We look at 8 crystals with the Heusler structure that contain molybdenum in this table. The lattice parameter a, elastic constant C11 and Poisson's ratio were calculated with PBE, using CP2K.

| crystal | a (Å) | C11 (GPa) | Poisson's ratio |
|---|---|---|---|
| TiNbMo2 | 6.4067 | 287.95 | 0.40 |
| NbWMo2 | 6.4035 | 451.68 | 0.31 |
| NbRuMo2 | 6.3246 | 367.67 | 0.33 |
| Ti2PtMo | 6.2878 | 353.40 | 0.30 |
| NbNiMo2 | 6.2426 | 231.19 | 0.40 |
| AlOs2Mo | 6.1369 | 399.45 | 0.32 |
| AlRu2Mo | 6.1131 | 322.29 | 0.34 |
| AlNi2Mo | 5.9103 | 210.30 | 0.40 |

Compare the elastic constant C11 with the Poisson's ratio. On the whole, a higher elastic constant C11 comes with a lower Poisson's ratio. AlOs2Mo and Ti2PtMo break the pattern. AlOs2Mo has the higher elastic constant C11, at 399.45 GPa against 353.40 GPa. Its Poisson's ratio, 0.32, is higher than the 0.30 of Ti2PtMo.